**Point defects in crystals that contain aluminium and their distance to the site's neighbours and change in volume per atom**

The table below lists distance to the site's neighbours and change in volume per atom for 19 point defects in crystals that contain aluminium. All values are calculated, using MACE-MPA-0 in MACE.

```
crystal,crystal structure,defect,mean distance to neighbours (Å),change in volume (%)
Al5Mo,P6_322,12.5% Mn,2.765,-0.2
Ti2Al3Ru,I-4m2,16.7% Ge,2.874,-0.2
Al2Os,I4/mmm,"Hg-doped, −1.6% biaxial strain in the (001) plane, cell of 48 atoms",2.841,0.7
Al3Cu2Ru,Pmma,"Pb-doped, cell of 24 atoms",2.891,4.2
AlInAsP,Pmm2,"12.5% S, −1.5% biaxial strain in the (001) plane",2.577,-0.1
AlCu,R-3m,"Mn-doped, cell of 32 atoms",2.687,0.0
Al2Ga4P5N,C2,25% Ge,2.290,-0.3
AlGa2InSb4,Pm,"Pb-doped, cell of 32 atoms",2.922,0.6
Al2GaP2N,P3m1,"Hg-doped, cell of 24 atoms",2.468,2.2
Al3As2P,Imm2,"Cd-doped, cell of 30 atoms",2.627,2.3
ScAlGa2In2N6,Cm,"O-doped, cell of 36 atoms",2.178,0.2
AlP,zinc blende,"Ni-doped, cell of 54 atoms",2.237,-0.7
NbAlFe2,Heusler,"Mo-doped, cell of 32 atoms",2.540,-0.5
GaAlP2,Cm,"Zn-doped, cell of 24 atoms",2.385,0.4
Al2CuO4,spinel,"N-doped, cell of 28 atoms",1.954,0.3
Ti4AlN3,P6_3/mmc,16.7% C,2.126,1.3
Al2PN,P3m1,25% Cd,2.223,1.9
Sc5Al2N7,C2/m,7.14% C,2.224,1.0
Al3CoPtRu,P4mm,"Au-doped, cell of 24 atoms",2.802,1.2
```

I looked for a relation between change in volume per atom and distance to the site's neighbours. In this table there isn't a clear one. N-doped Al2CuO4 has the smallest distance to the site's neighbours here, 1.954 Å. At the other end is Pb-doped AlGa2InSb4, with 2.922 Å. The 3 crystals that contain ruthenium have a mean distance to the site's neighbours of 2.856 Å. The others average 2.440 Å.